The following table contains calculated values of the lattice parameter a and lattice parameter b for 8 crystals of space group Pmn2_1 that contain boron. The calculations were performed in the unnamed plane-wave code with r2SCAN.

\begin{tabular}{lrr}
\hline
crystal & a (Å) & b (Å) \\
\hline
HfNbB2 & 3.164 & 6.3572 \\
FeNiB2 & 3.065 & 5.1317 \\
HfTiB2 & 3.137 & 6.3117 \\
ScNbB2 & 3.163 & 6.4763 \\
HfVB2 & 3.083 & 6.1097 \\
FeCoB2 & 2.966 & 5.3427 \\
B2PN & 2.881 & 5.0662 \\
AlBAs2 & 3.662 & 7.5066 \\
\hline
\end{tabular}

As a rule, though not without exceptions, the crystals with the larger lattice parameter a are also those with the larger lattice parameter b. This does not hold for HfNbB2 and ScNbB2. The lattice parameter a is 3.164 Å for HfNbB2 and 3.163 Å for ScNbB2, whereas the lattice parameter b is 6.3572 Å for HfNbB2 and 6.4763 Å for ScNbB2, so that the lattice parameter b of HfNbB2 is smaller. Of the crystals in the table, AlBAs2 has the largest lattice parameter a, at 3.662 Å, and B2PN has the smallest, at 2.881 Å.